### Band gap, ionisation energy and electron affinity across films that contain tantalum

We look at 6 films that contain tantalum. Their band gap, ionisation energy and electron affinity were calculated with PBEsol. The code was CP2K. Before these calculations, the structures had been relaxed with r2SCAN.

| crystal | crystal structure | film | band gap (eV) | ionisation energy (eV) | electron affinity (eV) |
|---|---|---|---|---|---|
| ScTaO4(010) | P-1 | 5.1 Å | 2.9 | 3.9 | 1.07 |
| Sr2TaGaO6(100) | I4/m | 5.5 Å | 3.4 | 4.9 | 1.54 |
| TaNbO5(010) | P2_1/m | 7.7 Å | 2.4 | 6.5 | 4.16 |
| MgTaNbO6(100) | P-42_1m | 4.7 Å | 3.1 | 8.1 | 4.96 |
| TaVO5(010) | P2_1/m | 7.4 Å | 1.6 | 6.7 | 5.01 |
| TaCrO4(110) | I4_1md | 4.6 Å | 0.9 | 5.9 | 5.04 |

- The largest electron affinity in the table belongs to TaCrO4(110). The smallest belongs to ScTaO4(010).
- As a rule, a larger band gap comes with a smaller electron affinity. The rule is not strict.
- The tendency does not hold for Sr2TaGaO6(100) and ScTaO4(010). The band gap is 3.4 eV for Sr2TaGaO6(100) and 2.9 eV for ScTaO4(010). The electron affinity is 1.54 eV for Sr2TaGaO6(100) and 1.07 eV for ScTaO4(010), so larger for Sr2TaGaO6(100).